The following table gives the calculated mean nearest-neighbour distance, work function and density of states near the Fermi level of 14 films with (111) faces. The calculations were carried out with PBE in VASP.

| crystal | crystal structure | film | mean nearest-neighbour distance (Å) | work function (eV) | DOS within 0.2 eV of the Fermi level (states/eV per atom) |
|---|---|---|---|---|---|
| Zr9AlCd2(111) | – | 8 Å, Cd at the surface | 3.017 | 4.03 | 1.462 |
| Al3In2(111) | – | 12 Å, In at the surface | 2.858 | 3.62 | 0.467 |
| Pd(111) | fcc | 15.9 Å | 2.783 | 5.22 | 2.265 |
| Ni2Au3(111) | – | 12 Å, Ni at the surface | 2.689 | 4.76 | 1.448 |
| Rh3Ir2(111) | – | 11 Å, Ir at the surface | 2.675 | 5.53 | 1.355 |
| Cu2Ru3(111) | – | 11 Å, Cu at the surface | 2.650 | 4.73 | 0.927 |
| Ru(111) | fcc | 13.2 Å | 2.639 | 4.97 | 1.336 |
| NbZn3(111) | Cu3Au type | 9.1 Å | 2.629 | 4.17 | 0.697 |
| CuRh(111) | – | 9 Å, Cu at the surface | 2.629 | 4.64 | 1.259 |
| LiZn(111) | – | 11 Å, Li at the surface | 2.617 | 2.81 | 0.371 |
| CoRu(111) | – | 8 Å, Ru at the surface | 2.493 | 5.22 | 1.672 |
| Co(111) | fcc | 6.1 Å | 2.456 | 4.97 | 1.310 |
| Co3Ru2(111) | – | 10 Å, Ru at the surface | 2.443 | 5.21 | 1.411 |
| Fe(111) | – | 8 Å, Fe at the surface | 2.381 | 3.84 | 1.099 |

The density of states near the Fermi level and the work function are broadly related in the same sense, a higher density of states near the Fermi level usually going with a larger work function. The tendency does not hold for Zr9AlCd2(111) and Co(111). Here Zr9AlCd2(111) has the higher density of states near the Fermi level (1.462 states/eV per atom, against 1.310 states/eV per atom for Co(111)), but its work function, 4.03 eV, is smaller than the 4.97 eV found for Co(111). Averaged over the 3 crystals that contain cobalt, the work function amounts to 5.13 eV. For the rest of the table the corresponding mean is 4.39 eV. Of all entries, the work function of Rh3Ir2(111) is the largest, with 5.53 eV. The work function of LiZn(111) is the smallest, with 2.81 eV.